## Computed lattice parameter a, Debye temperature, Poisson's ratio and bulk modulus for crystals of the WC type

Listed here are the lattice parameter a, Debye temperature, Poisson's ratio and bulk modulus of 12 crystals of the WC type. Each value was computed with PET-MAD-S 1.6 in UPET.

```
crystal	a (Å)	elastic Debye temperature (K)	Poisson's ratio	bulk modulus (GPa)
SrLa	3.8841	137.8	0.2520	16
LuMg	3.3206	169.0	0.3447	41
AlAg	2.9238	273.6	0.3557	92
NbP	3.3161	547.7	0.2272	169
AuPt	2.7953	171.2	0.4117	175
AuRu	2.7857	210.1	0.4133	209
CuIr	2.6745	338.8	0.3161	222
WP	3.2436	443.2	0.2802	253
MoN	2.8588	546.2	0.3099	261
CrN	2.6881	797.1	0.2525	268
VN	2.7341	1027.2	0.1628	298
WN	2.8487	443.3	0.3306	350
```

- The bulk modulus and the lattice parameter a tend to run opposite. A higher bulk modulus usually comes with a smaller lattice parameter a.
- Compare WN and CuIr. The bulk modulus is higher for WN (350 GPa) than for CuIr (222 GPa). The lattice parameter a is larger for WN (2.8487 Å) than for CuIr (2.6745 Å).
- At 3.8841 Å, the lattice parameter a of SrLa is the largest here. The lattice parameter a of CuIr, 2.6745 Å, is the smallest.